### Crystals of space group I4/mmm: volume per atom and maximum atomic spin moment

For 12 crystals of space group I4/mmm I calculated the volume per atom and maximum atomic spin moment with PBE, using VASP 6.6.1, and collected the results below.

```
crystal    volume per atom (Å³)  max. spin moment of an atom (μB)
Ca2CrO4                    11.9                               1.8
YMn4Ga8                    15.5                               2.3
YV8Ni4                     13.9                               0.0
Zr3Ni4Si6                  14.7                               0.0
Sr2Co6As5                  17.1                               0.2
Co4W4Si7                   12.5                               0.0
ScMn4Al8                   14.6                               1.6
FeRh2Sb                    15.1                               2.9
LaAl8Fe4                   15.2                               1.6
Co2PdPt                    13.4                               1.9
LuCr4Al8                   15.3                               0.8
ScNi2Si3                   14.3                               0.0
```

Volume per atom and maximum atomic spin moment show no clear connection in this set of crystals.

Measured volumes are usually a little smaller than those from PBE, so measured densities tend to be a bit higher.